Below are maximum zone-centre phonon frequency without LO shift, elastic constant C44 and transverse speed of sound for 7 crystals of space group P6/mmm. All values come from r2SCAN calculations run in GPAW.

```
crystal  max. phonon at Γ, no LO shift (cm⁻¹)  C44 (GPa)  transverse speed of sound (km/s)
VB2                                     927.4      223.6                               7.0
HfB2                                    818.8      270.9                               4.8
NbB2                                    800.0      225.3                               5.5
ScB2                                    758.7      186.4                               7.4
Ti                                      236.9       65.0                               3.9
SrGa2                                   221.3       28.3                               2.7
Zr                                      156.2       40.9                               2.8
```

No crystal in the table exceeds the elastic constant C44 of HfB2, 270.9 GPa, and none falls below that of SrGa2, 28.3 GPa. Most crystals with a higher elastic constant C44 also have a higher maximum zone-centre phonon frequency without LO shift, with some exceptions. The trend does not always hold. HfB2 has a higher elastic constant C44 than VB2 (270.9 GPa against 223.6 GPa), yet its maximum zone-centre phonon frequency without LO shift is lower: 818.8 cm⁻¹ compared with 927.4 cm⁻¹. Crystals that contain boron, 4 in number, average 226.6 GPa in elastic constant C44, compared with 44.7 GPa for the rest.